The table below collects the bulk modulus, maximum zone-centre phonon frequency without LO shift, mean nearest-neighbour distance and minimum optical phonon frequency of 7 crystals of space group Imm2, all of them calculated with PET-OMat-S in UPET.

| crystal | bulk modulus (GPa) | max. phonon at Γ, no LO shift (cm⁻¹) | mean nearest-neighbour distance (Å) | min. optical phonon at Γ (cm⁻¹) |
|---|---|---|---|---|
| AlIn4AsN4 | 104.9 | 548.7 | 2.17 | 43.61 |
| TaSi2Ge2C | 103.7 | 771.7 | 2.18 | 41.91 |
| ZrHf4C2N3 | 240.9 | 594.6 | 2.27 | 94.35 |
| GePb3C2 | 60.0 | 447.1 | 2.42 | 46.68 |
| TaVAsP | 162.3 | 375.5 | 2.49 | 164.74 |
| Ge9Sn | 52.6 | 270.2 | 2.51 | 50.46 |
| VNiPt | 222.1 | 239.9 | 2.60 | 140.17 |

The highest maximum zone-centre phonon frequency without LO shift in the table belongs to TaSi2Ge2C and the lowest to VNiPt, the two values being 771.7 cm⁻¹ and 239.9 cm⁻¹. A tendency can be seen between the two properties, in that a larger mean nearest-neighbour distance usually comes with a lower maximum zone-centre phonon frequency without LO shift. The tendency does not hold everywhere. Compared with AlIn4AsN4, TaSi2Ge2C has the larger mean nearest-neighbour distance (2.18 Å against 2.17 Å) but a maximum zone-centre phonon frequency without LO shift that is higher, 771.7 cm⁻¹ against 548.7 cm⁻¹. Although the mean nearest-neighbour distance of AlIn4AsN4 (2.17 Å) is close to that of TaSi2Ge2C (2.18 Å), the two are clearly apart in maximum zone-centre phonon frequency without LO shift, with 548.7 cm⁻¹ against 771.7 cm⁻¹. The 3 crystals that contain carbon have a mean maximum zone-centre phonon frequency without LO shift of 604.5 cm⁻¹, whereas the others average 358.6 cm⁻¹.